Listed here are 8 crystals of space group Cm that contain oxygen together with their minimum optical phonon frequency and Young's modulus, which were computed with SevenNet-0+D3(BJ) using SevenNet 0.13.0.

```
crystal    min. optical phonon at Γ (cm⁻¹)  Young's modulus (GPa)
ZnSn7O8                               53.3                     38
La2SiGeO7                             55.2                     82
HfTi2VO8                              57.1                    126
Hf4SN4O                               64.4                     39
Sc2AlGaO6                             75.0                    175
Y2SiGeO7                              86.2                    127
Sc2SiGeO7                             88.5                    149
ZnBe5O6                              129.9                    271
```

Among the entries, ZnBe5O6 has the highest Young's modulus at 271 GPa, while ZnSn7O8 has the lowest, at 38 GPa. The Young's modulus and the minimum optical phonon frequency tend to rise together: where the Young's modulus is higher, the minimum optical phonon frequency is mostly higher too. La2SiGeO7 and Hf4SN4O go against this: La2SiGeO7 has the higher Young's modulus of the two (82 GPa against 39 GPa), yet its minimum optical phonon frequency is lower (55.2 cm⁻¹ against 64.4 cm⁻¹).